# A table of outward shift of the neighbours, defect formation energy, maximum shift of a host atom and gap between filled and empty levels for point defects in crystals that contain molybdenum

We calculated the outward shift of the neighbours, defect formation energy, maximum shift of a host atom and gap between filled and empty levels of 9 point defects in crystals that contain molybdenum with r2SCAN. The calculations used the unnamed code. The table gives the results.

\begin{tabular}{lrrrrrr}
\hline
crystal & crystal structure & defect & mean outward shift of neighbours (Å) & defect formation energy (eV) & max. shift of a host atom (Å) & gap between filled and empty levels (eV) \\
\hline
MoSi2 & P6\_222 & Mo vacancy, cell of 26 atoms & -0.05 & 2.0 & 0.11 & 0.00 \\
MnMoO4 & P2/c & Mn-on-Mo antisite, cell of 24 atoms & -0.10 & -0.3 & 0.31 & 0.00 \\
WMo2Si6 & C222 & Mo vacancy, cell of 35 atoms & -0.07 & 3.1 & 0.11 & 0.00 \\
WMoS4 & – & S vacancy (next to 2 Mo and 1 W), sheet, cell of 35 atoms & -0.01 & 3.0 & 0.09 & 1.14 \\
Na2MoO4 & spinel & Na vacancy, cell of 27 atoms & 0.09 & 5.6 & 0.13 & 0.00 \\
MoPBr & – & P-on-Br antisite, sheet, cell of 36 atoms & 0.07 & 0.1 & 0.10 & 0.10 \\
MoO3 & Pnna & O vacancy (next to 2 Mo), cell of 31 atoms & 0.07 & 1.4 & 0.23 & 0.11 \\
Mo5Te2Se8 & – & Te-on-Se antisite (site 4 of 8), sheet, cell of 30 atoms & 0.01 & 0.7 & 0.07 & 1.44 \\
W2MoS6 & – & S vacancy (next to 2 Mo and 1 W), sheet, cell of 26 atoms & -0.02 & 3.1 & 0.07 & 0.98 \\
\hline
\end{tabular}

For the 3 crystals that contain oxygen, the gap between filled and empty levels averages 0.04 eV. The remaining crystals average 0.61 eV. A trend links the two properties. When the maximum shift of a host atom is larger, the gap between filled and empty levels is usually smaller. The O vacancy in MoO3 and the Mo vacancy in MoSi2 go against this trend. The maximum shift of a host atom of the O vacancy in MoO3 is larger (0.23 Å against 0.11 Å). Yet its gap between filled and empty levels is larger: 0.11 eV against 0.00 eV. The energies are for neutral defects. Atoms are taken from or given to the pure elements.